## A table of maximum zone-centre phonon frequency without LO shift and volume per atom for crystals of space group R-3

Here we compare 11 crystals of space group R-3 by their maximum zone-centre phonon frequency without LO shift and volume per atom. Every value comes from a PET-MAD-S 1.6 calculation in UPET.

\begin{tabular}{lrr}
\hline
crystal & max. phonon at Γ, no LO shift (cm⁻¹) & volume per atom (Å³) \\
\hline
TiZnBr6 & 232 & 26.4 \\
In7CCl12 & 265 & 26.1 \\
Al7CCl12 & 536 & 21.3 \\
MgHfF6 & 649 & 15.7 \\
Zr3CN & 574 & 14.9 \\
HfZnF6 & 635 & 14.4 \\
TiCu2WO6 & 786 & 10.4 \\
Li6MoO6 & 780 & 9.7 \\
HfTeH2O6 & 1378 & 9.1 \\
HfMoH2O6 & 1310 & 9.0 \\
Li2SbPO6 & 862 & 8.7 \\
\hline
\end{tabular}

The table shows an opposing tendency: a higher maximum zone-centre phonon frequency without LO shift usually goes with a smaller volume per atom. The trend does not hold for HfTeH2O6 and Li2SbPO6. The maximum zone-centre phonon frequency without LO shift of HfTeH2O6 (1378 cm⁻¹) exceeds that of Li2SbPO6 (862 cm⁻¹), while the volume per atom of HfTeH2O6 (9.1 Å³) is larger than the 8.7 Å³ of Li2SbPO6. Whether every one of these crystals can be made is a question such calculations leave open. Some exist only on paper.